This table covers 8 sheets that contain bismuth. For each one it gives the effective electron mass and minimum direct gap. We calculated these with GLLB-SC, using GPAW. Before these calculations, the structures had been relaxed with a different method, PBEsol.

| crystal | electron mass (mₑ) | minimum direct gap (eV) |
|---|---|---|
| LiBiBr4 | 0.43 | 4.588 |
| BiSb3S6 | 0.19 | 1.734 |
| Bi2Sb2Te2SeS3 | 0.19 | 1.602 |
| GeSnBi4S8 | 0.18 | 1.505 |
| GeSnBi4Se8 | 0.14 | 1.359 |
| BiSb3Se6 | 0.14 | 1.451 |
| GeSnBi4Te8 | 0.12 | 1.518 |
| BiSb3Te6 | 0.11 | 1.504 |

The largest minimum direct gap belongs to LiBiBr4, with 4.588 eV. The smallest minimum direct gap belongs to GeSnBi4Se8, with 1.359 eV. In most cases, a larger effective electron mass goes with a larger minimum direct gap. There may be exceptions. The trend does not hold for GeSnBi4Se8 and BiSb3Te6. GeSnBi4Se8 has an effective electron mass of 0.14 mₑ and BiSb3Te6 one of 0.11 mₑ. Still, the minimum direct gap of GeSnBi4Se8 is smaller: 1.359 eV against 1.504 eV.